Listed here are 12 tungsten vacancies together with their maximum shift of a host atom, outward shift of the neighbours and defect formation energy, each obtained from a PET-MAD-S 1.6 calculation in UPET.

<table>
<tr><th>crystal</th><th>crystal structure</th><th>defect</th><th>max. shift of a host atom (Å)</th><th>mean outward shift of neighbours (Å)</th><th>defect formation energy (eV)</th></tr>
<tr><td>NbW2Mo2C5</td><td>P3m1</td><td>W vacancy (site 2 of 2), cell of 39 atoms</td><td>0.2</td><td>0.095</td><td>5.9</td></tr>
<tr><td>WMoN2</td><td>P6_3/mmc</td><td>W vacancy, cell of 31 atoms</td><td>0.2</td><td>0.049</td><td>-0.7</td></tr>
<tr><td>WS2</td><td>–</td><td>W vacancy, sheet, cell of 35 atoms</td><td>0.1</td><td>0.039</td><td>5.6</td></tr>
<tr><td>WMo3N4</td><td>P-3m1</td><td>W vacancy, cell of 31 atoms</td><td>0.1</td><td>0.024</td><td>-1.2</td></tr>
<tr><td>Al5CuWMo</td><td>P4/mmm</td><td>W vacancy, cell of 31 atoms</td><td>0.1</td><td>0.007</td><td>1.3</td></tr>
<tr><td>Ti3W3Sb2</td><td>R32</td><td>W vacancy, cell of 31 atoms</td><td>0.1</td><td>0.004</td><td>1.5</td></tr>
<tr><td>TaW2Si6</td><td>Fmmm</td><td>W vacancy, cell of 26 atoms</td><td>0.0</td><td>0.004</td><td>3.9</td></tr>
<tr><td>Al5W</td><td>P6_322</td><td>W vacancy, cell of 35 atoms</td><td>0.1</td><td>0.002</td><td>1.5</td></tr>
<tr><td>Nb2W</td><td>P-3m1</td><td>W vacancy, +1% biaxial strain in the (0001) plane, cell of 26 atoms</td><td>0.1</td><td>-0.020</td><td>3.2</td></tr>
<tr><td>W3MoSi8</td><td>Cmmm</td><td>W vacancy (site 1 of 2), cell of 35 atoms</td><td>0.0</td><td>-0.022</td><td>3.7</td></tr>
<tr><td>V4W3</td><td>I4/mmm</td><td>W vacancy (14-fold site), cell of 34 atoms</td><td>0.1</td><td>-0.025</td><td>3.5</td></tr>
<tr><td>W2Si3Ge</td><td>Cmmm</td><td>W vacancy (next to 10 Si), cell of 23 atoms</td><td>0.0</td><td>-0.034</td><td>3.8</td></tr>
</table>

Where the outward shift of the neighbours is larger, the maximum shift of a host atom is mostly larger as well. Not every pair follows the pattern. For the W vacancy in TaW2Si6 and the W vacancy in V4W3, the outward shifts of the neighbours are 0.004 Å and -0.025 Å, so the W vacancy in TaW2Si6 has the larger outward shift of the neighbours, yet the maximum shifts of a host atom are 0.0 Å and 0.1 Å, and the maximum shift of a host atom of the W vacancy in TaW2Si6 is the smaller one. Averaged over the 3 crystals that contain silicon, the outward shift of the neighbours is -0.017 Å, compared with 0.019 Å for the rest. These are neutral defects, and the energies assume that atoms are exchanged with the pure elements.